We calculated the ionisation energy and mean nearest-neighbour distance of 20 films that contain zinc with PBEsol in VASP, and the table summarizes the results.

```
crystal              crystal structure                     film  ionisation energy (eV)  mean nearest-neighbour distance (Å)
Zn3Te2S(11-20)                    P3m1                    4.1 Å                    5.60                                 2.40
MgZnCd2S4(11-20)                  P3m1                   10.0 Å                    6.03                                 2.39
MgZn5O6(100)                        C2                    4.8 Å                    6.01                                 1.89
Zn5Cd3Hg2O10(11-20)                  –   8 Å, Hg at the surface                    6.13                                 1.97
MgZn2SnO4(010)                       –  11 Å, Sn at the surface                    5.45                                 1.97
MnZnTe2(11-20)                     R3m                    8.7 Å                    4.71                                 2.61
Li2ZnGeO4(010)                    C2/m                    7.3 Å                    5.85                                 1.90
Zn3CdO4(010)                        Cm                    8.3 Å                    5.92                                 1.95
ZnWO4(001)                        P2/c                    9.8 Å                    7.80                                 1.85
CaZnCdSb2(11-20)                  P3m1                    6.8 Å                    4.08                                 2.78
ZnCdO2(11-20)                        –   8 Å, Cd at the surface                    5.79                                 1.98
Zn2CdHg3Te6(010)                    Cm                    6.7 Å                    5.38                                 2.66
Mg3Zn2O5(100)                     C2/m                   17.3 Å                    4.18                                 2.04
MgZnTe2(11-20)                    P3m1                    8.8 Å                    5.62                                 2.63
ZnCdTe2(11-20)                     R3m                    6.6 Å                    5.25                                 2.64
ZnSnO3(0001)                       R-3                   14.0 Å                    6.93                                 2.00
Mg3ZnCd2Te6(010)                    Cm                   13.6 Å                    5.52                                 2.71
Mg2Zn3Se2S3(11-20)                 R3m                    7.9 Å                    6.12                                 2.34
ZnTe(11-20)                   wurtzite                    8.6 Å                    5.36                                 2.58
ZnCdTeSe(11-20)                   P3m1                    6.4 Å                    5.58                                 2.52
```

The ionisation energy is highest for ZnWO4(001) (7.80 eV) and lowest for CaZnCdSb2(11-20) (4.08 eV). The ionisation energy and the mean nearest-neighbour distance tend to move in opposite directions here: a higher ionisation energy usually comes with a smaller mean nearest-neighbour distance. MgZnTe2(11-20) and Mg3Zn2O5(100) go against this trend. MgZnTe2(11-20) has the higher ionisation energy of the two (5.62 eV against 4.18 eV), yet its mean nearest-neighbour distance (2.63 Å) is larger than that of Mg3Zn2O5(100) (2.04 Å). Compare MgZn5O6(100) and Mg2Zn3Se2S3(11-20). Their ionisation energies are almost equal, 6.01 eV and 6.12 eV, while the mean nearest-neighbour distance is 1.89 Å for MgZn5O6(100) and 2.34 Å for Mg2Zn3Se2S3(11-20).